Maximum shift of a host atom and density of states near the Fermi level computed for point defects in crystals that contain selenium

For 18 point defects in crystals that contain selenium, maximum shift of a host atom and density of states near the Fermi level were calculated with rVV10 using the unnamed plane-wave code. The results are given below.

```
crystal     crystal structure                                                       defect  max. shift of a host atom (Å)  DOS within 0.4 eV of the Fermi level (states/eV per atom)
NbW3Se8                  Pmm2             Nb-on-W antisite (site 1 of 3), cell of 24 atoms                          0.076                                                       0.39
Ta2Sn3Se10               C2/m            Se-on-Sn antisite (site 2 of 2), cell of 30 atoms                          0.057                                                       0.31
MnSb2Se4                 C2/m                   Se vacancy (site 4 of 4), cell of 27 atoms                          0.350                                                       0.22
PtMo3Se8                 Pmm2                   Se vacancy (site 1 of 4), cell of 23 atoms                          0.175                                                       0.30
ZrMoSe4                 P-6m2                          Zr-on-Mo antisite, cell of 24 atoms                          0.087                                                       0.50
TaMoSe4                    Cm                                 Mo vacancy, cell of 35 atoms                          0.476                                                       0.47
Sn2TeSeS2                  P1                   Se vacancy (site 1 of 2), cell of 23 atoms                          0.556                                                       0.33
TiMoSe2S2                P3m1            Se-on-S antisite (next to 3 Mo), cell of 24 atoms                          0.041                                                       0.30
VMoSe4                  P-6m2                           V-on-Mo antisite, cell of 24 atoms                          0.049                                                       0.42
WMo3Te6Se2                  –      W-on-Te antisite (site 5 of 6), sheet, cell of 24 atoms                          0.175                                                       0.32
Zr3TiTe7Se               P3m1            Se-on-Te antisite (site 7 of 7), cell of 36 atoms                          0.127                                                       0.47
TiSe2                  P6_3mc                            Se interstitial, cell of 25 atoms                          0.305                                                       0.52
Hf4TiSe10               P-3m1                   Se vacancy (site 5 of 5), cell of 44 atoms                          0.332                                                       0.34
Hf3TaSe6S2               P2/m         Se vacancy (next to 1 Hf and 2 Ta), cell of 35 atoms                          0.491                                                       0.28
TaWSeS3                  P3m1                            Cu interstitial, cell of 37 atoms                          0.230                                                       0.46
PdPt5Se12                C2/m                   Pt vacancy (site 2 of 3), cell of 35 atoms                          0.577                                                       0.31
PdPtSe4                  P2/m  Pd-on-Se antisite (next to 2 Pd and 1 Pt), cell of 24 atoms                          0.468                                                       0.36
ZrTaSn2Se8               P2/m         Se vacancy (next to 2 Sn and 1 Ta), cell of 35 atoms                          0.499                                                       0.26
```

No clear relation between maximum shift of a host atom and density of states near the Fermi level is seen in this table. The highest density of states near the Fermi level in the table belongs to the Se interstitial in TiSe2 (0.52 states/eV per atom), the lowest to the Se vacancy in MnSb2Se4 (0.22 states/eV per atom).